The table lists the Debye temperature, Poisson's ratio and Young's modulus of 13 crystals that contain platinum, as calculated with MACE-MPA-0 in MACE.

| crystal | elastic Debye temperature (K) | Poisson's ratio | Young's modulus (GPa) |
|---|---|---|---|
| LiPt (CsCl type) | 274 | 0.300 | 126.32 |
| Pd3PtS4 (Fmmm) | 235 | 0.390 | 67.66 |
| NiPd4Pt3Si8 (Pm) | 362 | 0.321 | 170.70 |
| Pd3Pt2RuSi3 (Amm2) | 307 | 0.366 | 154.81 |
| PtRuW6 (P4/mmm) | 197 | 0.431 | 113.13 |
| Pd3PtSi4 (Pm) | 362 | 0.322 | 164.50 |
| Fe2NiPt (Pmmm) | 367 | 0.318 | 206.75 |
| LiFePt2 (P4/mmm) | 298 | 0.327 | 165.88 |
| Ti2MnAl2FePt2 (P-4m2) | 347 | 0.339 | 162.09 |
| Mn6PtIr (P-6m2) | 398 | 0.143 | 219.37 |
| AlAgPt2Mo12 (P2/m) | 353 | 0.369 | 210.45 |
| AgPt3 (Cu3Au type) | 240 | 0.358 | 158.99 |
| ZrHfPtP (P2_1/m) | 301 | 0.318 | 168.98 |

Of all crystals in the table, PtRuW6 has the lowest Debye temperature (197 K) and Mn6PtIr the highest (398 K). Crystals with a higher Young's modulus tend to have a higher Debye temperature as well. This does not hold for every pair. LiFePt2 has a higher Young's modulus than Pd3Pt2RuSi3 (165.88 GPa against 154.81 GPa), but a lower Debye temperature (298 K against 307 K). Whether every one of these crystals can actually be made is not shown by such calculations, and some are known only on paper.